Band gaps for a set of crystals with the fluorite structure

The band gaps of 7 crystals with the fluorite structure were calculated with LDA (VWN) in FLEUR MaX-R8.1, and the results are collected in the following table. The calculations were performed on structures relaxed beforehand with PBEsol. The mean atomic mass is not a result of the calculations but follows directly from the chemical formula.

| crystal | mean atomic mass (u) | band gap (eV) |
|---|---|---|
| TbH2 | 53.6 | 0.00 |
| TiO2 | 26.6 | 1.02 |
| PbCl2 | 92.7 | 3.12 |
| ZrO2 | 41.1 | 3.28 |
| HfO2 | 70.2 | 3.63 |
| PbF2 | 81.7 | 4.26 |
| SrCl2 | 52.8 | 5.00 |

Among these crystals, SrCl2 has the largest band gap (5.00 eV) and TbH2 the smallest band gap (0.00 eV). Within this set, the band gap gives no useful indication of the mean atomic mass.